## Computed formation energy, mean nearest-neighbour distance, elastic constant C11 and elastic constant C13 for crystals that contain aluminium

Below are 10 crystals that contain aluminium with their formation energy, mean nearest-neighbour distance, elastic constant C11 and elastic constant C13, calculated with SevenNet-0 using SevenNet. Some of these crystals exist only on paper. Whether the others can all be made is not something these calculations show.

```
crystal     structure  formation energy (eV/atom)  mean nearest-neighbour distance (Å)  C11 (GPa)  C13 (GPa)
Zn3AlGaO6         R3m                      −1.845                                1.962        216      102.6
Zn4AlInO7    P6_3/mmc                      −1.796                                1.981        208      106.0
MnAl4CoNi4       P4mm                      −0.538                                2.476        166      133.4
Al5SbP2N2         R3m                      −0.494                                2.107         98       64.8
TiAl2Co        I4/mmm                      −0.370                                2.633        193      129.0
AlGaInAs3        P3m1                      −0.344                                2.511         86       33.0
Al4Ni3Ag         R-3m                      −0.292                                2.586        158      102.6
AlIn6As7        I-4m2                      −0.261                                2.640         73       33.5
VMnZnAl9        P-6m2                      −0.139                                2.618        147       67.2
Sc2Al2GeC2        R3m                      −0.123                                2.198        118       70.3
```

On the whole, the elastic constant C11 and the elastic constant C13 rise together, though not in every case. Zn3AlGaO6 and MnAl4CoNi4 are an exception. Zn3AlGaO6 has a higher elastic constant C11 than MnAl4CoNi4 (216 GPa and 166 GPa), but a lower elastic constant C13 (102.6 GPa and 133.4 GPa). Crystals that contain indium (3 of them) average 57.5 GPa in elastic constant C13, against 95.7 GPa for the remainder. MnAl4CoNi4 has the highest elastic constant C13 in the table, at 133.4 GPa. AlGaInAs3 has the lowest elastic constant C13, at 33.0 GPa.